This table holds calculated values, not measured ones: the net spin moments per atom of 13 crystals that contain germanium, obtained with LDA in VASP. For the structures themselves I relied on a prior relaxation with PBE. The mean atomic mass is not a result of the calculations. It follows from the formula.

```
crystal       structure  net moment per atom (μB)  mean atomic mass (u)
Fe6PtGe          P4/mmm                      1.73                 75.35
Fe7Ge4            P-6m2                      1.07                 61.95
MnGe              P2_13                      0.89                 63.78
MnGeSn           P4/nmm                      0.85                 82.09
MnGaGe           P4/nmm                      0.57                 65.76
VCo2Ge          Heusler                      0.57                 60.36
FeGe              P2_13                      0.50                 64.24
Cr3GeO8            Pmmm                      0.50                 29.72
Mn2SiGe            P2_1                      0.47                 52.65
CoWGe             P-62m                      0.18                105.13
CoRuSiGe           P2_1                      0.15                 65.18
Co3NiSiGe            Pm                      0.13                 56.03
Co5Pd3Si2Ge2       Pmm2                      0.10                 67.95
```

Of all the crystals here, Fe6PtGe has the largest net spin moment per atom (1.73 μB), while Co5Pd3Si2Ge2 has the smallest (0.10 μB). In this table I see no clear relation between the mean atomic mass and the net spin moment per atom. Of the crystals in the table, 3 contain iron. Their mean net spin moment per atom is 1.10 μB, while the others average 0.44 μB.